# Status of the formation energy, elastic constant C12, elastic constant C11 and elastic constant C44 calculations for crystals that contain silver

So far I have finished 10 crystals that contain silver. The table shows their formation energy, elastic constant C12, elastic constant C11 and elastic constant C44, all calculated with PBEsol in VASP 6.6.1.

| crystal | structure | formation energy (eV/atom) | C12 (GPa) | C11 (GPa) | C44 (GPa) |
|---|---|---|---|---|---|
| AgBiSe2 | R-3m | −0.2589 | 53 | 106.74 | 24.2 |
| LuAgS2 | R-3m | −1.2682 | 61 | 144.58 | 5.3 |
| NaAg2Sb | Heusler | −0.0998 | 62 | 61.03 | 40.0 |
| Y2CuAgO4 | P-6m2 | −2.3994 | 66 | 183.10 | 11.5 |
| ZnAg2SiS4 | I-4 | −0.5120 | 66 | 96.16 | 24.4 |
| Ag3Sb | Cu3Au type | 0.0124 | 86 | 135.19 | 26.6 |
| InAg3 | Fm-3m | −0.0474 | 104 | 101.23 | 58.8 |
| In2Ni3Ag | P6/mmm | 0.0331 | 111 | 169.90 | 40.9 |
| AlCu2Ag2 | I4mm | −0.0619 | 111 | 154.49 | 75.2 |
| CoAg | CsCl type | 0.5528 | 163 | 146.73 | 123.4 |

Among these results, Y2CuAgO4 has the lowest formation energy (−2.3994 eV/atom) and CoAg the highest formation energy (0.5528 eV/atom). I see a general tendency for a higher formation energy to go with a higher elastic constant C44. I note an exception in Ag3Sb compared with AlCu2Ag2: its formation energy is higher (0.0124 eV/atom versus −0.0619 eV/atom), while its elastic constant C44 is lower (26.6 GPa versus 75.2 GPa).